Table of effective electron mass, minimum direct gap, effective hole mass and formation energy for crystals of four elements

This entry holds the effective electron mass, minimum direct gap, effective hole mass and formation energy of 16 crystals of four elements, as calculated with PBEsol in CP2K 2026.2.

| crystal | electron mass (mₑ) | minimum direct gap (eV) | hole mass (mₑ) | formation energy (eV/atom) |
|---|---|---|---|---|
| La2TiPbO6 (R-3) | 2.47 | 2.105 | 0.804 | -2.81 |
| La2YAlO6 (R-3) | 1.55 | 4.638 | 1.425 | -3.36 |
| TiNbAlO6 (P4_2nm) | 1.25 | 1.813 | 1.923 | -2.92 |
| BaTiAl2O6 (P4/mmm) | 0.84 | 0.893 | 1.648 | -2.63 |
| SrSc2ZrO6 (R32) | 0.67 | 3.172 | 0.839 | -3.34 |
| ZrHf2GeO8 (Pm) | 0.67 | 4.046 | 2.722 | -2.93 |
| Ba2SrZr3O9 (Pmm2) | 0.55 | 3.429 | 1.335 | -3.37 |
| YTlGe2N4 (I-4) | 0.53 | 0.833 | 0.929 | -0.29 |
| Ba2TiSnO6 (Fm-3m) | 0.44 | 2.595 | 1.095 | -2.70 |
| NaPdPSe4 (I4/mcm) | 0.40 | 1.084 | 1.024 | -0.38 |
| ZrSnPb2O6 (P4mm) | 0.33 | 2.329 | 0.641 | -1.90 |
| Y2ScGaN4 (R-3m) | 0.30 | 1.330 | 0.570 | -1.48 |
| Ba2MgSO6 (Fm-3m) | 0.30 | 0.940 | 1.360 | -2.11 |
| Mg2SiSnN4 (I-4) | 0.26 | 2.560 | 1.063 | -0.81 |
| SrGeCO (P3m1) | 0.15 | 1.424 | 1.741 | -0.74 |
| AlGa2AsP2 (I-4m2) | 0.12 | 1.211 | 0.200 | -0.43 |

Crystals with a larger minimum direct gap tend to have a lower formation energy, though not in every case. Compare SrGeCO and BaTiAl2O6: minimum direct gap 1.424 eV and 0.893 eV, formation energy -0.74 eV/atom and -2.63 eV/atom. Here the crystal with the larger minimum direct gap has the higher formation energy, against the trend. The same kind of departure appears for Mg2SiSnN4 and TiNbAlO6. Here Mg2SiSnN4 reaches a larger minimum direct gap, 2.560 eV as opposed to 1.813 eV, and still its formation energy is higher, at -0.81 eV/atom compared with -2.92 eV/atom for TiNbAlO6. Ba2TiSnO6 and Mg2SiSnN4 have nearly the same minimum direct gap (2.595 eV and 2.560 eV), but their formation energies differ clearly, -2.70 eV/atom against -0.81 eV/atom. The largest minimum direct gap in the table belongs to La2YAlO6 (4.638 eV), the smallest to YTlGe2N4 (0.833 eV).